The table lists the density and mean nearest-neighbour distance of 9 crystals of four elements. All values were calculated with r2SCAN in the unnamed plane-wave code.

| crystal | structure | density (g/cm³) | mean nearest-neighbour distance (Å) |
|---|---|---|---|
| Co2PdRuSi8 | Pmm2 | 5.51 | 2.32 |
| Ti3Mo3P4C2 | P-3m1 | 6.01 | 2.35 |
| NiPt3Si3Ge | Pm | 11.34 | 2.37 |
| SrPtS2O | Cmcm | 6.10 | 2.39 |
| PtIr7SiGe7 | Cm | 13.90 | 2.45 |
| Mn2CdHgS4 | P3m1 | 4.78 | 2.47 |
| ZrTi3Co4Sb4 | P-43m | 7.70 | 2.55 |
| Ti3WSi3Ge | Pm | 6.69 | 2.62 |
| Ba3Na3BiP2 | P-6 | 4.42 | 3.19 |

No crystal in the table has a mean nearest-neighbour distance above that of Ba3Na3BiP2, which is 3.19 Å. None has a mean nearest-neighbour distance below that of Co2PdRuSi8, which is 2.32 Å. Sorting these crystals by mean nearest-neighbour distance gives no clear pattern in the density. PtIr7SiGe7 and Mn2CdHgS4 have nearly the same mean nearest-neighbour distance, 2.45 Å and 2.47 Å. Their density differs clearly, with 13.90 g/cm³ against 4.78 g/cm³.